The table lists the band gaps of 17 crystals of space group P2_1/m that contain sulfur, calculated with LDA in GPAW 26.7.0. Geometries were taken from a prior relaxation with r2SCAN+D3(BJ). The mean atomic mass requires no calculation, since it is fixed by the chemical formula.

```
crystal  band gap (eV)  mean atomic mass (u)
W2SeS3            0.88                    90
SnSeS             0.62                    77
HfS3              0.86                    69
ReMoS4            0.00                    68
TiS3              0.18                    36
W2Se3S            0.88                   106
Hg2SeS            0.94                   128
WMoSe3S           0.81                    91
HfSeS             0.57                    97
GeSeS             0.00                    61
P4S5              2.07                    32
ZrSeS             0.47                    67
ZnSCl             0.00                    44
ZrTe2S            0.00                    95
Sn2SeS3           0.83                    69
HfS2              0.93                    81
HfTeS             0.00                   113
```

Within the present data, the mean atomic mass gives no clear indication of the band gap. HfS3 and ReMoS4 have nearly the same mean atomic mass (69 u and 68 u), but their band gap differs clearly: 0.86 eV against 0.00 eV.